### Table of electron affinity, band gap and mean nearest-neighbour distance for films that contain hafnium

Here are 8 films that contain hafnium with their electron affinity, band gap and mean nearest-neighbour distance, calculated with r2SCAN using the unnamed code.

| crystal | crystal structure | film | electron affinity (eV) | band gap (eV) | mean nearest-neighbour distance (Å) |
|---|---|---|---|---|---|
| Hf2Ti2TeO7(100) | – | 12 Å, Te at the surface | 4.63 | 0.61 | 1.97 |
| Na2HfZnO4(010) | C2/m | 6.3 Å | 2.30 | 2.84 | 2.06 |
| HfO2(100) | P4_2/nmc | 3.6 Å | 1.96 | 4.48 | 1.98 |
| HfTiO4(001) | P2/c | 10.3 Å | 3.64 | 2.65 | 1.94 |
| HfGeO4(101) | I4_1/a | 13.2 Å | 2.33 | 4.13 | 1.82 |
| HfNiGe(110) | half-Heusler | 12.3 Å | 4.00 | 0.16 | 2.46 |
| HfSe2(001) | P2_1/c | 9.9 Å | 4.24 | 1.30 | 2.56 |
| HfSiO4(110) | I4_1/amd | 4.7 Å | 3.60 | 4.56 | 1.72 |

On the whole, the electron affinity falls as the band gap rises in this table. Compare HfSiO4(110) with Na2HfZnO4(010). The band gap of HfSiO4(110) is larger (4.56 eV against 2.84 eV), and still its electron affinity of 3.60 eV is larger than that of Na2HfZnO4(010), which is 2.30 eV. For HfO2(100) and HfSiO4(110), a similar band gap (4.48 eV, 4.56 eV) goes with a clearly different electron affinity (1.96 eV, 3.60 eV).